## Crystals of space group P3m1 that contain carbon: effective electron mass and density

Below are 7 crystals of space group P3m1 that contain carbon. For each, effective electron mass and density were computed with PBE in GPAW.

| crystal | electron mass (mₑ) | density (g/cm³) |
|---|---|---|
| Si7SnC8 | 0.39 | 3.800 |
| Si5GeC6 | 0.46 | 3.637 |
| Ga2CS | 0.15 | 4.505 |
| SnC | 0.07 | 6.637 |
| Si4GeC5 | 0.34 | 3.730 |
| TiSi3C4 | 0.99 | 3.337 |
| Si7GeC8 | 0.36 | 3.518 |

No crystal in the table exceeds SnC in density, at 6.637 g/cm³. None falls below TiSi3C4, at 3.337 g/cm³. Sort the rows by density, and the effective electron mass mostly falls. Compare Si7SnC8 with Si4GeC5. The density is 3.800 g/cm³ for Si7SnC8 and 3.730 g/cm³ for Si4GeC5. The effective electron mass is 0.39 mₑ and 0.34 mₑ. So Si7SnC8 has the higher density and yet the larger effective electron mass.